The table below lists electron affinity, minimum direct gap and ionisation energy for 13 sheets that contain zirconium. All values were calculated at the LDA level with CP2K 2026.2.

| crystal | form | electron affinity (eV) | minimum direct gap (eV) | ionisation energy (eV) |
|---|---|---|---|---|
| ZrS2 | turned 180°, S over S | 5.754 | 1.5 | 6.531 |
| ZrTiSn2Se8 | single layer | 5.573 | 0.5 | 5.934 |
| Zr3Se2S4 | 2 layers | 5.571 | 0.7 | 6.060 |
| Zr2Se3S | 2 layers | 5.497 | 0.3 | 5.737 |
| ZrSe2 | 2 layers | 5.433 | 1.0 | 5.626 |
| Zr3Se4S2 | single layer | 5.410 | 0.6 | 5.832 |
| ZrSnSe3S | single layer | 5.381 | 1.0 | 6.141 |
| ZrNCl | 2 layers | 5.051 | 2.1 | 6.843 |
| ZrS3 | 2 layers | 5.039 | 1.0 | 5.957 |
| ZrBrN | 3 layers | 4.987 | 1.7 | 6.713 |
| ZrCl2 | single layer | 4.098 | 0.5 | 4.638 |
| ZrBr2 | single layer | 3.930 | 0.6 | 4.505 |
| ZrI2 | single layer | 3.822 | 0.5 | 4.241 |

The ionisation energy ranges from 4.241 eV for ZrI2 to 6.843 eV for ZrNCl. In general, the minimum direct gap is larger where the ionisation energy is higher. The relation is a tendency, not a rule. ZrTiSn2Se8 and ZrSe2 do not follow this tendency. ZrTiSn2Se8 has the higher ionisation energy (5.934 eV against 5.626 eV), but its minimum direct gap (0.5 eV) is smaller than that of ZrSe2 (1.0 eV). A further exception is Zr2Se3S. Its ionisation energy is higher than that of ZrBr2 (5.737 eV against 4.505 eV), yet its minimum direct gap is smaller (0.3 eV against 0.6 eV).